## Films with (001) faces: ionisation energy, electron affinity and band gap

Below are the ionisation energy, electron affinity and band gap of 6 films with (001) faces, all calculated in CP2K at the PBE+D3(BJ) level. All structures had been relaxed with PBE first.

| crystal | crystal structure | film | ionisation energy (eV) | electron affinity (eV) | band gap (eV) |
|---|---|---|---|---|---|
| Rb5H4Cl(001) | I4/mmm | 9.3 Å | 3.51 | 0.86 | 2.653 |
| CsGaS2(001) | C2/c | 13.8 Å | 5.21 | 2.58 | 2.627 |
| Mg2ZnO3(001) | Immm | 13.6 Å | 4.40 | 2.95 | 1.445 |
| KSbS2(001) | C2/c | 5.9 Å | 4.96 | 3.46 | 1.508 |
| MgSiO3(001) | C2/m | 16.7 Å | 6.14 | 3.61 | 2.533 |
| MgGeO3(001) | C2/c | 5.1 Å | 6.43 | 3.83 | 2.602 |

Where the ionisation energy is higher, the electron affinity tends to be larger too. CsGaS2(001) goes against this: its ionisation energy is higher than that of Mg2ZnO3(001) (5.21 eV against 4.40 eV), yet its electron affinity is smaller (2.58 eV against 2.95 eV). Mean electron affinity: 3.46 eV for the 3 crystals that contain oxygen, 2.30 eV for the rest. Of all entries, MgGeO3(001) has the largest electron affinity, at 3.83 eV, while Rb5H4Cl(001) has the smallest, at 0.86 eV.